# Computed minimum direct gaps of crystals that contain arsenic

Listed below are 10 crystals that contain arsenic together with their minimum direct gaps. These quantities were computed with mBJ, and the calculations were run in VASP 6.6.1. The crystal structures used in these calculations had previously been relaxed with r2SCAN. The mean atomic mass follows from the formula of each compound and is included for reference, not as a calculated result.

| crystal | structure | mean atomic mass (u) | minimum direct gap (eV) |
|---|---|---|---|
| Ga4As3P | I-42m | 67 | 1.87 |
| Al5Ga3As8 | P1 | 59 | 2.16 |
| CaAgAs | P6_3/mmc | 74 | 0.36 |
| Sc2AsPO8 | I-4m2 | 27 | 5.58 |
| CdSiAs2 | I-42d | 73 | 1.46 |
| NbPb2AsO6 | Pmm2 | 68 | 1.25 |
| In4SbAsP2 | Pm | 90 | 0.21 |
| AlIn2As3 | Imm2 | 80 | 1.18 |
| In4As3P | I-42m | 89 | 0.79 |
| IrAs2 | P2_1/c | 114 | 1.21 |

Crystals with a larger minimum direct gap generally have a lower mean atomic mass, although the relation is not strict. A counterexample is provided by IrAs2 and CaAgAs. With a minimum direct gap of 1.21 eV, IrAs2 exceeds the 0.36 eV of CaAgAs in this respect, yet its mean atomic mass is higher: 114 u, as opposed to 74 u for CaAgAs.